**Calculated lattice parameter a, shear modulus and elastic constant C44 of crystals with the antifluorite structure**

The table below collects the lattice parameter a, shear modulus and elastic constant C44 of 13 crystals with the antifluorite structure, all of which were calculated with PBE in VASP.

```
crystal   a (Å)  shear modulus (GPa)  C44 (GPa)
Hg2Sn    7.0948                 1.58        0.9
In2Cd    7.0065                 4.84        5.2
Ti2Ni    5.8457                12.54        7.5
Hf2Co    6.1703                24.07        7.6
K2S      7.4674                 9.71        8.5
Cu2Se    5.8400                 5.71       11.4
Na2Se    6.8374                14.96       14.7
Li2Te    6.5148                18.64       21.0
Li2Se    6.0049                26.32       27.5
Cu2S     5.5807                21.44       30.6
Ir2Sb    6.0691                62.69       57.5
Be2B     4.5704               113.30      132.1
Be2C     4.3312               229.57      203.1
```

Of all the crystals listed, K2S shows the largest lattice parameter a (7.4674 Å), while the smallest lattice parameter a belongs to Be2C (4.3312 Å). As a rough tendency, rather than a strict rule, the elastic constant C44 is lower for those crystals whose lattice parameter a is larger. Na2Se runs against this tendency: its lattice parameter a of 6.8374 Å is larger than that of Ti2Ni (5.8457 Å), yet its elastic constant C44, 14.7 GPa, is higher than the 7.5 GPa found for Ti2Ni.